The table lists the volume per atom and density of 13 crystals that contain tantalum. All values were calculated with SevenNet-0 in SevenNet.

```
crystal	volume per atom (Å³)	density (g/cm³)
Ti2TaNbB8 (Pmmm)	8.92	7.075
Ta2VN3 (P-62m)	11.18	11.258
Ta2Nb2VMoN6 (P-6)	11.32	9.514
TaAsO4 (P-4m2)	11.41	7.757
Sr2TiTaO6 (P4/mmm)	12.95	6.411
Ta2O5 (Cm)	13.23	7.921
TaRuPb2O6 (P4/mmm)	13.35	9.858
Ba3TaGa3Si2O14 (P321)	14.78	5.288
TaVSi2As2 (P4mm)	15.46	7.841
TiTaP2 (P4/mmm)	15.59	7.742
TaSiGe (I4mm)	15.89	9.810
LaTaSn2O6 (C2/m)	15.94	6.804
TaHg3 (Cu3Au type)	20.79	15.631
```

No systematic trend links the volume per atom to the density in this set. In g/cm³, density equals 1.6605 times the mean atomic mass in u divided by the volume per atom in Å³. TaHg3 shows the highest density in the table, with 15.631 g/cm³. Ba3TaGa3Si2O14 lies at the other end, with 5.288 g/cm³. Averaged over the 6 crystals that contain oxygen, the density is 7.340 g/cm³. For the rest of the table the mean is 9.839 g/cm³. Calculations of this kind do not show whether all of these crystals can be made. Some of them exist only on paper.